In this example, MACE and MACE-MPA-0 were used to calculate the mean nearest-neighbour distance and density for 12 crystals of space group I4/mmm, and the results are collected in the table below. Only the mean atomic mass is not calculated here. It is simply derived from the formula of each crystal.

| crystal | mean nearest-neighbour distance (Å) | density (g/cm³) | mean atomic mass (u) |
|---|---|---|---|
| Sr2SnO4 | 2.17 | 5.551 | 51.1 |
| Al2GaN3 | 2.04 | 5.183 | 27.6 |
| BaRu2P2 | 2.56 | 6.556 | 80.3 |
| LuMn4Al8 | 2.60 | 5.263 | 47.0 |
| TlCu2Te2 | 2.83 | 7.603 | 117.3 |
| ErPt2Si2 | 2.54 | 11.944 | 122.7 |
| CaNi2Ge2 | 2.52 | 6.024 | 60.5 |
| LaScSi | 2.99 | 4.695 | 70.7 |
| K5NaAu2O2 | 2.73 | 3.878 | 64.4 |
| Hf2Au | 2.96 | 15.085 | 184.7 |
| BaIn4 | 3.11 | 6.380 | 119.3 |
| BaMg2P2 | 2.78 | 3.414 | 49.6 |

Next, compare density and mean atomic mass. In this table, a higher density usually goes along with a higher mean atomic mass. Not every pair follows it. Compare Sr2SnO4 and LaScSi: the density of Sr2SnO4 is 5.551 g/cm³, that of LaScSi is 4.695 g/cm³, but for the mean atomic mass we find 51.1 u for Sr2SnO4 and 70.7 u for LaScSi, so the mean atomic mass of Sr2SnO4 is lower.

Since density is mean atomic mass divided by volume per atom, heavier atoms can be outweighed by a larger volume. That is what happens for LaScSi: its volume per atom is 24.989 Å³, against 15.297 Å³ for Sr2SnO4, so it ends up less dense despite its heavier atoms. A quick scan shows that the density ranges from 3.414 g/cm³ for BaMg2P2 up to 15.085 g/cm³ for Hf2Au.